# Formation energy, mean nearest-neighbour distance and density for a set of crystals of space group Amm2

For 10 crystals of space group Amm2, the formation energy, mean nearest-neighbour distance and density were calculated with PBE using VASP. The results are collected in the following table. The mean atomic mass listed in the table is not a calculated result. It follows directly from the chemical formula.

| crystal | formation energy (eV/atom) | mean nearest-neighbour distance (Å) | density (g/cm³) | mean atomic mass (u) |
|---|---|---|---|---|
| Zn3GaPt3Sn | -0.329 | 2.647 | 12.41 | 121 |
| NiWSi | -0.251 | 2.431 | 11.95 | 90 |
| Ta2Nb3C5 | -0.215 | 2.272 | 10.01 | 70 |
| Ag2Au2TeSe | 0.004 | 2.600 | 8.61 | 136 |
| Ba3Mg2Ta3Sb10 | -0.093 | 2.965 | 7.50 | 123 |
| TiTaSi4 | -0.418 | 2.520 | 6.43 | 57 |
| Ba3Mg2Hf3As10 | -0.597 | 2.695 | 6.42 | 97 |
| BaTiS3 | -1.615 | 2.519 | 4.06 | 56 |
| Sr2Zr2P3Cl3 | -1.391 | 2.672 | 3.68 | 56 |
| Mg14ZnAl | 0.001 | 3.062 | 2.06 | 27 |

There is a general tendency for the mean atomic mass to be higher in crystals whose density is higher. Comparing NiWSi with Ba3Mg2Ta3Sb10 gives a counterexample. The density is higher for NiWSi (11.95 g/cm³ against 7.50 g/cm³), while the mean atomic mass is lower (90 u against 123 u). That Ba3Mg2Ta3Sb10 is less dense than NiWSi while having heavier atoms is due to the space they take up: 27.326 Å³ per atom, compared with 12.537 Å³ in NiWSi.